For 10 point defects in crystals that contain silicon I calculated the change in volume per atom, maximum gap near the Fermi level and distance to the site's neighbours with HSE06, using the unnamed code. The results are in the table.

```
crystal,crystal structure,defect,change in volume (%),max. gap near the Fermi level (eV),mean distance to neighbours (Å)
MgGa2SiN4,I-42m,"Ge-doped, cell of 40 atoms",0.407,4.0,1.893
Si3N4,P6_3/m,8.33% Nb,3.793,2.2,1.959
ZrSiO4,I4_1/a,"Sb-doped, cell of 48 atoms",2.912,3.1,1.955
CdSiP2,I-42d,"Pt-doped, cell of 40 atoms",-1.660,1.1,2.363
SiO2,C2/c,8.33% Br,11.851,2.8,2.559
ZnCu2SiS4,Pmn2_1,"Sb-doped, cell of 32 atoms",3.310,1.1,2.492
SiC,zinc blende,"Fe-doped, cell of 54 atoms",0.096,1.9,1.890
WSi2,P6_222,5.56% Sn,2.616,0.3,2.704
CaSiO3,cubic perovskite,"H-doped, cell of 40 atoms",1.329,4.0,1.839
Ag2SiTe3,Cmc2_1,"Au-doped, cell of 36 atoms",-0.388,1.2,2.756
```

I get the largest change in volume per atom for SiO2 with 8.33% Br, at 11.851 %, and the smallest change in volume per atom for Pt-doped CdSiP2, at -1.660 %. There is no clear tendency linking change in volume per atom and maximum gap near the Fermi level among these entries. Averaged over the 3 crystals that contain oxygen, the change in volume per atom is 5.364 %. For the rest it is 1.168 %.